Distance to the site's neighbours and change in volume per atom in point defects in crystals that contain bismuth

For 15 point defects in crystals that contain bismuth, the table gives the distance to the site's neighbours and change in volume per atom as calculated with PBEsol in VASP.

| crystal | crystal structure | defect | mean distance to neighbours (Å) | change in volume (%) |
|---|---|---|---|---|
| Cu2AuBi3 | P-3m1 | 25% Li | 2.85 | 0.80 |
| YNiBi | half-Heusler | Pb-doped, cell of 24 atoms | 2.78 | 0.32 |
| HfCoBi | half-Heusler | Fe-doped, cell of 24 atoms | 2.64 | 0.22 |
| LiHf2BiO6 | R3 | Cd-doped, cell of 40 atoms | 2.39 | 0.19 |
| La5Bi3 | P6_3/mcm | 8.33% Sn | 3.49 | -0.09 |
| LiBiO3 | R3c | W-doped, cell of 40 atoms | 1.94 | -0.39 |
| PtBi2 | P31m | Sn-doped, cell of 27 atoms | 2.73 | -0.44 |
| SrMg2Bi2 | P-3m1 | 16.7% Sn | 2.87 | -0.64 |
| In5BiSb4 | Imm2 | 25% Se | 2.76 | -0.69 |
| ScAlBi2O6 | R3 | Sn-doped, cell of 30 atoms | 2.29 | -0.77 |
| InAu2Bi | P-6m2 | Al-doped, cell of 32 atoms | 2.74 | -0.87 |
| NaLaMg4Bi4 | P2/m | 25% Te | 3.12 | -0.89 |
| Al3BiSbAs | P3m1 | Zn-doped, cell of 24 atoms | 2.55 | -1.04 |
| In3Bi3S8 | R-3m | Zn-doped, cell of 28 atoms | 2.58 | -2.37 |
| BiSbTe3 | C2/m | 8.33% P | 2.84 | -3.56 |

We find the largest distance to the site's neighbours for La5Bi3 with 8.33% Sn, at 3.49 Å, and the smallest distance to the site's neighbours for W-doped LiBiO3, at 1.94 Å. Across the table, the distance to the site's neighbours and the change in volume per atom vary without a clear pattern between them. If we take the 3 crystals that contain oxygen, their distance to the site's neighbours averages 2.21 Å. The rest average 2.83 Å. A similar distance to the site's neighbours does not guarantee a similar change in volume per atom: Cu2AuBi3 with 25% Li and BiSbTe3 with 8.33% P give 2.85 Å and 2.84 Å, but 0.80 % and -3.56 %.